**Worked example: mean nearest-neighbour distance and degree of spin polarisation near the Fermi level of crystals of three elements**

The mean nearest-neighbour distance and degree of spin polarisation near the Fermi level of 9 crystals of three elements appear in the table that follows. They come from calculations with PBE, carried out in the unnamed plane-wave code.

| crystal | structure | mean nearest-neighbour distance (Å) | degree of spin polarisation (%) |
|---|---|---|---|
| Ag2Pt3Ru5 | Cmmm | 2.7100 | 0.22 |
| TiAl2Ni | Heusler | 2.6421 | 13.86 |
| HfFeGe | P-62m | 2.5553 | 41.66 |
| Mn3GaP | Pm-3m | 2.3740 | 27.10 |
| MnNiP | P-62m | 2.2592 | 55.21 |
| Rb2RuF6 | P-3m1 | 2.1937 | 100.00 |
| Mn2AlB2 | Cmmm | 2.0065 | 31.49 |
| FeNiB2 | I-4m2 | 1.9564 | 36.73 |
| ScFeO3 | R-3c | 1.9387 | 99.03 |

As a general tendency, where the degree of spin polarisation near the Fermi level is higher, the mean nearest-neighbour distance is smaller. This does not hold for every pair. Although the degree of spin polarisation near the Fermi level of HfFeGe (41.66 %) is higher than that of Mn2AlB2 (31.49 %), the mean nearest-neighbour distance of HfFeGe is larger: 2.5553 Å against 2.0065 Å.